Using UPET and PET-OMat-S, we determined the bulk modulus, shear modulus, transverse speed of sound and Poisson's ratio of 12 crystals of space group C2 that contain germanium. The table summarizes these results.

```
crystal        bulk modulus (GPa)  shear modulus (GPa)  transverse speed of sound (km/s)  Poisson's ratio
V2Mo8Si3Ge3                216.36               106.69                              3.57           0.2883
Mg3HgGe2Se8                 28.45                15.14                              1.82           0.2740
Ta3Si2Ge4                  159.98               102.65                              3.15           0.2357
Hf2Si3Ge                   126.90                86.16                              3.18           0.2232
HfTiSi3Ge                  126.62                87.55                              3.61           0.2184
Zr2HfTiSi4Ge4              117.80                81.93                              3.51           0.2177
HfTi3Si4Ge4                121.33                86.33                              3.67           0.2125
ZrTi2TaSi6Ge2              134.81                97.18                              3.99           0.2094
ZrTi2VSi6Ge2               133.78                96.47                              4.34           0.2093
ZrTi2NbSi6Ge2              132.24                96.41                              4.26           0.2067
V2Si3Ge                    162.78               122.23                              4.77           0.1997
Si3GeO8                     16.22                34.33                              3.65          −0.1205
```

The Poisson's ratio ranged from -0.1205 for Si3GeO8 to 0.2883 for V2Mo8Si3Ge3. A higher transverse speed of sound was, as a rule, accompanied by a lower Poisson's ratio.

One deviation concerned ZrTi2VSi6Ge2 and Si3GeO8. Although ZrTi2VSi6Ge2 had the higher transverse speed of sound, with 4.34 km/s against 3.65 km/s, its Poisson's ratio (0.2093) was higher than that of Si3GeO8 (-0.1205). A second deviation was observed for V2Mo8Si3Ge3, whose transverse speed of sound of 3.57 km/s exceeded the 3.15 km/s of Ta3Si2Ge4, and whose Poisson's ratio of 0.2883 was nonetheless higher than that of Ta3Si2Ge4 (0.2357). The crystals HfTiSi3Ge and Si3GeO8 had nearly the same transverse speed of sound (3.61 km/s and 3.65 km/s) but clearly different values of Poisson's ratio (0.2184 and -0.1205). Replacing one element by the next member of its group did not change the Poisson's ratio in a single direction: ZrTi2VSi6Ge2 0.2093, ZrTi2NbSi6Ge2 0.2067, ZrTi2TaSi6Ge2 0.2094.